# Computed densities of states near the Fermi level of crystals of four elements

For 10 crystals of four elements, the densities of states near the Fermi level given here come from PBEsol calculations run in Quantum ESPRESSO. The crystal structures were relaxed beforehand with PBE. Mean atomic masses are taken from the formulas, not from the calculations.

```
crystal	DOS within 0.2 eV of the Fermi level (states/eV per atom)	mean atomic mass (u)
CaSc2NbO6 (R32)	0.43	31.89
HfTiCN (P4/mmm)	0.31	63.09
Zr4ZnPbC2 (P-6m2)	0.53	82.69
Al4NiRhIr2 (P4mm)	0.42	81.75
ZnPb2TeS2 (I4mm)	0.20	111.92
BaRu2PbO6 (I-42m)	0.48	64.27
Si2Ge2PbC (P3m1)	0.31	70.11
WMoSi2Ge2 (Amm2)	0.16	80.20
LaNiIrAs2 (P4/nmm)	0.52	107.93
LaRu2SbO6 (R3)	0.68	55.88
```

In this set, mean atomic masses and densities of states near the Fermi level vary without any clear connection.

Not every crystal listed here has necessarily been made. Some are known only from calculations, which cannot show whether synthesis is possible.